Below are work function and density of states near the Fermi level of 8 films that contain molybdenum, all computed with r2SCAN using the unnamed plane-wave code. All crystal structures had been relaxed with PBEsol before these calculations.

```
crystal        crystal structure    film  work function (eV)  DOS within 0.2 eV of the Fermi level (states/eV per atom)
TiMo(100)                   Cmmm   6.3 Å                 3.6                                                        1.4
CoMo(101)                 P4/mmm   8.5 Å                 5.0                                                        1.1
MoGeC2(11-20)               P3m1   8.0 Å                 4.5                                                        0.3
WMo4C5(010)                 Amm2  14.5 Å                 4.2                                                        0.3
TiNi4Mo(110)                C2/m   7.5 Å                 4.6                                                        0.8
WMo2(010)                   C2/m   6.6 Å                 4.8                                                        0.9
TaWMo(100)                  Fmm2   7.9 Å                 4.1                                                        0.9
WMo3C4(100)                 Imm2   4.3 Å                 4.3                                                        0.6
```

The work function spans from 3.6 eV for TiMo(100) to 5.0 eV for CoMo(101). No clear link between the work function and the density of states near the Fermi level appears here.